### Crystals of space group P31m that contain chlorine: calculated band gap, lattice parameter c and volume per atom

This table gives the band gap, lattice parameter c and volume per atom for 7 crystals of space group P31m that contain chlorine. The values come from calculations with PBE+D3(BJ), done in VASP.

```
crystal,band gap (eV),c (Å),volume per atom (Å³)
ZrHfBr3Cl3,0.0,6.070,28.591
Sb2I3Cl3,2.2,6.395,35.152
Zn6P3BrCl2,0.0,6.641,22.582
Zn6P3Br2Cl,0.0,6.741,23.024
Ca6P3Br2Cl,1.9,7.424,28.693
Ca6Sb3Br2Cl,1.5,7.517,34.270
Ca6Bi3Br2Cl,1.0,7.537,35.490
```

Most crystals with a larger volume per atom also have a larger band gap. The rule is not strict. Ca6Bi3Br2Cl and Ca6P3Br2Cl go against this tendency. The volume per atom of Ca6Bi3Br2Cl is larger, 35.490 Å³ against 28.693 Å³. Yet its band gap is smaller, 1.0 eV against 1.9 eV. Of all crystals in the table, Ca6Bi3Br2Cl has the largest volume per atom, at 35.490 Å³. The smallest volume per atom belongs to Zn6P3BrCl2, at 22.582 Å³.